Computed volume per atom and transverse speed of sound for crystals that contain hydrogen

The table below gives calculated values of the volume per atom and transverse speed of sound for 10 crystals that contain hydrogen. All calculations used SevenNet-l3i5 as implemented in SevenNet 0.13.0.

| crystal | structure | volume per atom (Å³) | transverse speed of sound (km/s) |
|---|---|---|---|
| TiH2 | I4/mmm | 7.176 | 2.72 |
| La2HS2F | P-6m2 | 19.065 | 2.63 |
| La2HSeSF | P3m1 | 19.837 | 2.56 |
| MgTeH2O5 | C2/c | 12.410 | 2.50 |
| ZnGeH6 | R-3 | 10.307 | 2.18 |
| BaCaH4 | Pmn2_1 | 15.115 | 2.03 |
| NaSb3H2O9 | P-1 | 13.802 | 1.96 |
| HgGeH6 | Fm-3m | 11.581 | 1.95 |
| ZrH2 | I4/mmm | 9.297 | 1.79 |
| CsKHCl | P4mm | 34.083 | 1.78 |

For these crystals, knowing the transverse speed of sound gives little indication of the volume per atom. CsKHCl shows the largest volume per atom in the set, 34.083 Å³, and TiH2 the smallest, 7.176 Å³. For ZrH2 and CsKHCl, the transverse speed of sound is nearly identical (1.79 km/s, 1.78 km/s), while the volume per atom differs clearly (9.297 Å³, 34.083 Å³).

Whether each of these crystals can actually be made is not established by such calculations. Some are known only on paper.